Each of the 6 sulfur-doped crystals below appears with its change in volume per atom and density of states near the Fermi level, computed with PBEsol in VASP 6.6.1.

| crystal | crystal structure | defect | change in volume (%) | DOS within 0.4 eV of the Fermi level (states/eV per atom) |
|---|---|---|---|---|
| VC | rock salt | S-doped, cell of 32 atoms | 3.49 | 0.49 |
| Cu2SeBr | R3m | S-doped, cell of 28 atoms | −1.90 | 0.56 |
| Zr3O | R-3c | S-doped, cell of 32 atoms | 2.52 | 0.64 |
| WB2 | P6_3/mmc | S-doped, cell of 24 atoms | 2.17 | 0.24 |
| In2TeSe | R-3m | S-doped, cell of 28 atoms | −0.79 | 0.47 |
| Ga3AsPN | P3m1 | S-doped, cell of 24 atoms | −0.17 | 0.09 |

In this set of crystals, the density of states near the Fermi level does not follow the change in volume per atom in any clear way. For change in volume per atom, the extremes are S-doped VC with 3.49 % and S-doped Cu2SeBr with −1.90 %.